# Computed values for crystals of three elements: minimum direct gaps

The following table gives calculated values for 16 crystals of three elements: the minimum direct gaps, obtained with LDA in GPAW. All crystal structures had first been relaxed with PBEsol, and the calculations start from these. Note on the mass column: these values follow from the formulas and are not calculated results.

```
crystal          structure  mean atomic mass (u)  minimum direct gap (eV)
ZrPb2O6              P-3m1                  66.8                    0.632
RbPbBr3   cubic perovskite                 106.5                    1.347
CsPbBr3             I4/mcm                 116.0                    1.546
K6ZnS4              P6_3mc                  38.9                    1.859
Cs2PtCl6             Fm-3m                  74.8                    1.864
TaSbO5                Amm2                  54.7                    1.889
LuNbO4               P-4m2                  55.3                    1.899
Sr2TiO4             I4/mmm                  41.0                    2.104
Mg2NCl                R-3m                  24.5                    2.383
TaNbO5                Pmm2                  50.6                    2.560
SnSiO4               I-4m2                  35.1                    2.676
CaHfO3                P4mm                  53.3                    3.928
LaLuO3                P3m1                  72.4                    4.313
ZrSi3O8                 P3                  25.3                    4.939
LaP3O9              C222_1                  28.9                    4.996
KClO3               P2_1/m                  24.5                    5.317
```

No crystal in the table has a minimum direct gap above that of KClO3, which is 5.317 eV, and none has one below that of ZrPb2O6, which is 0.632 eV. As a tendency, a larger minimum direct gap goes with a lower mean atomic mass. A few crystals may depart from it.

An exception can be seen in LaLuO3 and K6ZnS4. With a minimum direct gap of 4.313 eV against 1.859 eV, LaLuO3 has the larger minimum direct gap, and still its mean atomic mass is higher: 72.4 u against 38.9 u for K6ZnS4. Among the crystals, 3 contain lead. Their mean minimum direct gap is 1.175 eV, while the other crystals have a mean of 3.133 eV.